### Computed change in volume per atom and distance to the site's neighbours for point defects in crystals that contain niobium

The table below lists the change in volume per atom and distance to the site's neighbours of 11 point defects in crystals that contain niobium, all calculated with PBE+D3(BJ) in VASP 6.6.1.

```
crystal    crystal structure                      defect  change in volume (%)  mean distance to neighbours (Å)
NbSbS4                 P-6m2   I-doped, cell of 24 atoms                  5.63                             3.19
TaNbSeS3                P3m1  Bi-doped, cell of 24 atoms                  4.79                             2.70
NbSe2              CdI2 type                    11.1% Bi                  4.56                             2.78
ScNbSe2S2               P3m1   I-doped, cell of 24 atoms                  3.64                             2.85
NbWS4                  P-3m1                    16.7% In                  2.41                             2.62
NbWMo2S8                P3m1  Sc-doped, cell of 36 atoms                  1.66                             2.52
NbMoS4                 P-6m2  Cl-doped, cell of 24 atoms                  0.45                             2.53
NbTe2                   C2/m  Ta-doped, cell of 27 atoms                  0.09                             2.83
NbW2MoS8               P-6m2   P-doped, cell of 36 atoms                 -0.35                             2.42
NbMo3S8                 Pmm2   V-doped, cell of 24 atoms                 -0.54                             2.36
NbMoSe3S                P3m1  Br-doped, cell of 24 atoms                 -0.83                             2.58
```

The change in volume per atom ranges from -0.83 % for Br-doped NbMoSe3S to 5.63 % for I-doped NbSbS4. There is a general tendency in the table for the change in volume per atom to be larger when the distance to the site's neighbours is larger. The trend does not hold for Ta-doped NbTe2 and NbWS4 with 16.7% In. With 2.83 Å, Ta-doped NbTe2 has the larger distance to the site's neighbours (against 2.62 Å for NbWS4 with 16.7% In), but its change in volume per atom is smaller: 0.09 % against 2.41 %. One more exception involves I-doped ScNbSe2S2 and Bi-doped TaNbSeS3. If we compare the two, the distance to the site's neighbours of I-doped ScNbSe2S2 is larger, 2.85 Å against 2.70 Å. Its change in volume per atom, however, is smaller: 3.64 % for I-doped ScNbSe2S2 and 4.79 % for Bi-doped TaNbSeS3. The mean change in volume per atom is 0.08 % for the 5 crystals that contain molybdenum and 3.52 % for all other crystals in the table. In distance to the site's neighbours, I-doped ScNbSe2S2 and Ta-doped NbTe2 hardly differ (2.85 Å against 2.83 Å). In change in volume per atom, however, they are well apart, at 3.64 % and 0.09 %.